## Computed change in volume per atom and distance to the site's neighbours of point defects in crystals that contain zinc

Unnamed-code calculations with r2SCAN give the change in volume per atom and distance to the site's neighbours of the 8 point defects in crystals that contain zinc listed here.

| crystal | crystal structure | defect | change in volume (%) | mean distance to neighbours (Å) |
|---|---|---|---|---|
| ZnSnP2 | I-42d | 12.5% Br | 4.6 | 2.837 |
| ZnTe | wurtzite | 5.56% Fe | 0.0 | 2.639 |
| SrCaZn4P4 | C2/m | In-doped, cell of 30 atoms | 2.1 | 2.555 |
| HfZn2 | cubic Laves | 25% Cu | −2.3 | 2.543 |
| Mg3Zn2O5 | I4/mmm | 10% In | 2.6 | 2.185 |
| Mg2Zn3CdO6 | Cm | Y-doped, cell of 36 atoms | 3.2 | 2.138 |
| MgZn5O6 | Cm | 20% Fe | 1.0 | 1.982 |
| Mg2ZnO3 | P2/m | Al-doped, cell of 48 atoms | 0.7 | 1.964 |

- Sorting by distance to the site's neighbours reveals no consistent pattern in the change in volume per atom.
- For In-doped SrCaZn4P4 and HfZn2 with 25% Cu, the distances to the site's neighbours are close (2.555 Å, 2.543 Å), the changes in volume per atom distinctly apart (2.1 %, −2.3 %).
- The change in volume per atom is largest for ZnSnP2 with 12.5% Br, at 4.6 %, and smallest for HfZn2 with 25% Cu, at −2.3 %.